Table of density and volume per atom for crystals of two elements

The density and volume per atom in the following table are calculated values. They were obtained with PBE+D3(BJ) in the unnamed plane-wave code for 13 crystals of two elements. Keep in mind that the mean atomic mass is given by the formula. It is not an output of the calculations.

```
crystal            mean atomic mass (u)  density (g/cm³)  volume per atom (Å³)
MgH2 (P4_2/mnm)                     8.8              1.5                   9.8
TiO2 (Pbca)                        26.6              4.1                  10.8
MnO2 (R-3m)                        29.0              4.3                  11.2
TiAl2 (Cmmm)                       33.9              3.7                  15.3
Ti2O (CdI2 type)                   37.2              5.2                  11.9
Ga2O3 (R-3c)                       37.5              6.3                   9.9
CaSe (Cmmm)                        59.5              4.2                  23.3
MgBr2 (CdI2 type)                  61.4              3.9                  26.4
MgGe4 (P4/mmm)                     63.0              5.3                  19.8
RbAs2 (R-3m)                       78.4              4.2                  30.7
Mo3Si (Pm-3n)                      79.0              9.2                  14.3
SnSe2 (P-6m2)                      92.2              5.3                  28.7
PdTe (NiAs type)                  117.0              9.2                  21.2
```

The largest volume per atom in the table belongs to RbAs2 and the smallest volume per atom to MgH2. If you compare the volume per atom and the mean atomic mass column, you will see that a larger volume per atom mostly goes with a higher mean atomic mass. CaSe and Mo3Si go against this tendency. The volume per atom is 23.3 Å³ for CaSe and 14.3 Å³ for Mo3Si, so it is larger for CaSe, but the mean atomic mass of CaSe is lower: 59.5 u compared with 79.0 u. RbAs2 is another exception. Its volume per atom of 30.7 Å³ is larger than the value of 21.2 Å³ for PdTe, yet its mean atomic mass, 78.4 u, is lower than that of PdTe (117.0 u). On average, the volume per atom is 10.9 Å³ for the 4 crystals that contain oxygen. For the remaining crystals it is 21.1 Å³.